Calculated band gaps of crystals that contain thallium

The table lists the band gaps of 13 crystals that contain thallium, calculated with rSCAN in GPAW 26.7.0. Lattice parameters and atomic positions were fixed at the values from a PBE relaxation. Unlike the calculated columns, the mean atomic mass comes from the formula.

| crystal | mean atomic mass (u) | band gap (eV) |
|---|---|---|
| Tl3SbS4 (I-43m) | 107.89 | 1.68 |
| AlTlBi2 (P4/mmm) | 162.33 | 0.00 |
| InTl2SbS4 (I-42m) | 96.70 | 1.11 |
| NaTiTlF6 (F-43m) | 43.25 | 3.96 |
| NbTl3Se2S2 (Fmm2) | 116.01 | 2.06 |
| InTlBi2 (P4/mmm) | 184.29 | 0.00 |
| Tl3SbS3 (R3m) | 118.73 | 1.81 |
| Tl2BrCl (P4mm) | 131.03 | 2.38 |
| TlAuBi2 (P4/mmm) | 204.83 | 0.00 |
| Tl2SnPbICl5 (Pmmm) | 103.88 | 1.22 |
| Tl3Br2Cl (P-6m2) | 134.73 | 2.43 |
| Tl3SbTe3 (R3m) | 159.67 | 0.79 |
| GaTlBi2 (P4/mmm) | 173.02 | 0.00 |

Averaged over the 4 crystals that contain bismuth, the band gap is 0.00 eV, against 1.94 eV for the rest. Across the table, a larger band gap generally occurs with a lower mean atomic mass. Tl3Br2Cl runs against this trend: its band gap is larger than that of InTl2SbS4 (2.43 eV against 1.11 eV), yet its mean atomic mass is higher (134.73 u against 96.70 u).